# Crystals of space group C2, calculated mean nearest-neighbour distance and band gap

Below are mean nearest-neighbour distance and band gap of 12 crystals of space group C2. We calculated them with SIESTA at the PBE level.

| crystal | mean nearest-neighbour distance (Å) | band gap (eV) |
|---|---|---|
| Al2GaIn2Sb5 | 2.740 | 0.213 |
| TaAlAs | 2.654 | 0.000 |
| TaGaAs | 2.648 | 0.000 |
| Ti7CrCN3 | 2.025 | 0.000 |
| Si3C | 1.946 | 0.000 |
| LaTa2AlO8 | 1.943 | 3.333 |
| Al4N3F3 | 1.892 | 2.834 |
| Li2AlInW4O16 | 1.889 | 2.756 |
| HfZnSi2O7 | 1.721 | 4.088 |
| ZrSi2O6 | 1.679 | 5.267 |
| HfSi2O6 | 1.675 | 5.175 |
| TiSi2O6 | 1.664 | 4.259 |

Crystals with a larger band gap mostly have a smaller mean nearest-neighbour distance. An example against the trend: Al2GaIn2Sb5 has a band gap of 0.213 eV, Ti7CrCN3 one of 0.000 eV. The mean nearest-neighbour distance of Al2GaIn2Sb5 is 2.740 Å, which is larger than 2.025 Å for Ti7CrCN3.